This table lists the maximum atomic spin moment and maximum gap near the Fermi level of 6 point defects in crystals that contain niobium. All values were calculated with AM05 in Quantum ESPRESSO 7.5. The crystal structures were relaxed beforehand with a different method, PBE.

```
crystal        crystal structure                                              defect  max. spin moment of an atom (μB)  max. gap near the Fermi level (eV)
Nb2O5                       C2/c                        Nb vacancy, cell of 27 atoms                             1.098                               1.731
Lu2TaNbSi4O16              P-4m2          Si vacancy (site 1 of 3), cell of 23 atoms                             0.587                               2.624
Li2NbAsO6                     R3                          Sn-doped, cell of 40 atoms                             0.124                               2.730
NaLiTaNbO6                    C2                   Cu interstitial, cell of 31 atoms                             0.149                               2.125
NbVO5                         Cm  O vacancy (next to 1 Nb and 2 V), cell of 27 atoms                             0.528                               1.596
NbSbO5                        Cc                        Nb vacancy, cell of 27 atoms                             1.171                               1.275
```

Of the crystals listed, Sn-doped Li2NbAsO6 has the largest maximum gap near the Fermi level (2.730 eV) and the Nb vacancy in NbSbO5 the smallest (1.275 eV). The maximum atomic spin moment and the maximum gap near the Fermi level mostly move in opposite directions: a larger maximum atomic spin moment usually comes with a smaller maximum gap near the Fermi level. The Nb vacancy in Nb2O5 and the O vacancy in NbVO5 are an example where the tendency fails: the maximum atomic spin moment of the Nb vacancy in Nb2O5 is larger (1.098 μB against 0.528 μB), and still its maximum gap near the Fermi level, 1.731 eV, is larger than the 1.596 eV found for the O vacancy in NbVO5.